Films with (001) faces: computed ionisation energy and band gap

The calculations covered 15 films with (001) faces. They were done in VASP with PBE+D3(BJ). The table records the ionisation energy and band gap for each. Before these calculations, the structures were relaxed with PBEsol.

```
crystal,crystal structure,film,ionisation energy (eV),band gap (eV)
Ca3AsN(001),Pnma,13.3 Å,1.998,0.478
Ba2PbO4(001),I4/mmm,6.6 Å,3.711,1.567
Na3AlP2(001),Ibam,9.0 Å,3.957,1.046
SiGeSn(001),C2/m,"5.3 Å, H-capped",4.919,1.292
ZnO(001),rock salt,10.7 Å,5.056,0.803
Ge(001),diamond,"5.7 Å, H-capped",5.111,1.835
SrMgO2(001),Pnma,16.3 Å,5.470,2.862
Na3PS4(001),I-43m,6.9 Å,5.963,2.678
SnO2(001),rutile,4.8 Å,6.159,0.499
KCl(001),rock salt,18.7 Å,6.226,5.084
BeO(001),P4_2/mnm,12.1 Å,6.982,5.518
GeSnO4(001),P2_1/c,4.9 Å,7.343,1.091
KClO4(001),Pnma,7.3 Å,7.523,5.644
SiO2(001),P4_12_12,5.3 Å,7.902,3.275
SiGeO4(001),C2,6.3 Å,8.068,2.872
```

Ionisation energy and band gap tended to rise together. A higher ionisation energy usually came with a larger band gap. SnO2(001) went against this. Its ionisation energy was higher than that of Ba2PbO4(001) (6.159 eV against 3.711 eV). Yet its band gap was smaller: 0.499 eV against 1.567 eV. The 3 crystals that contain tin had a mean band gap of 0.961 eV. The others averaged 2.805 eV. Compare SnO2(001) with KCl(001). Their ionisation energy values were close, 6.159 eV and 6.226 eV. Their band gap values, 0.499 eV and 5.084 eV, were clearly apart. The band gap was largest for KClO4(001) (5.644 eV) and smallest for Ca3AsN(001) (0.478 eV).